### Crystals that contain gallium: volume per atom and density of states near the Fermi level

Collected below are 10 crystals that contain gallium and their volume per atom and density of states near the Fermi level, each value the result of a PBEsol calculation in ABINIT.

| crystal | structure | volume per atom (Å³) | DOS within 0.2 eV of the Fermi level (states/eV per atom) |
|---|---|---|---|
| Mn2GaNiN | P4/mmm | 10.55 | 0.56 |
| GaCo | CsCl type | 11.47 | 0.60 |
| Ga2CO | P-6m2 | 11.59 | 0.09 |
| GaAuO2 | R-3m | 11.94 | 0.08 |
| GaInSb2N4 | P3m1 | 16.66 | 0.24 |
| Ga2Pt | antifluorite | 17.33 | 0.37 |
| GaSiPbH | P3m1 | 17.86 | 0.16 |
| Ga2SbP | P4/mmm | 20.07 | 0.53 |
| Ga2TeS | P4/mmm | 21.24 | 0.32 |
| GaInSbAs | P3m1 | 28.55 | 0.12 |

- In this table, density of states near the Fermi level and volume per atom show no clear relation to each other.
- On average, the volume per atom comes to 21.76 Å³ for the 3 crystals that contain antimony, and to 14.57 Å³ for the rest.
- GaInSbAs tops the list for volume per atom with 28.55 Å³, while Mn2GaNiN comes last with 10.55 Å³.